## Calculated shear modulus, bulk modulus and density of crystals that contain carbon

I calculated the shear modulus, bulk modulus and density of 8 crystals that contain carbon with r2SCAN, using the unnamed plane-wave code, and collected the results in the table below.

```
crystal  structure  shear modulus (GPa)  bulk modulus (GPa)  density (g/cm³)
HfTi2C3      P-3m1                187.8              252.70             7.85
TiWC          P3m1                131.4              257.37            10.80
Na2PdC2      P-3m1                 21.5               49.33             3.27
Sn3CO8          C2                 48.1              127.69             5.61
VWC2          Pmm2                195.6              338.22            10.92
Nb4CN3      P4/mmm                160.8              318.82             8.13
Zr2BC        P-3m1                109.3              192.90             6.15
ZrC      rock salt                172.0              230.77             6.56
```

As a rule, the bulk modulus is higher where the density is higher, though not in every case. Against this tendency, the bulk modulus of TiWC (257.37 GPa) is lower than that of Nb4CN3 (318.82 GPa), although TiWC has a higher density (10.80 g/cm³ against 8.13 g/cm³).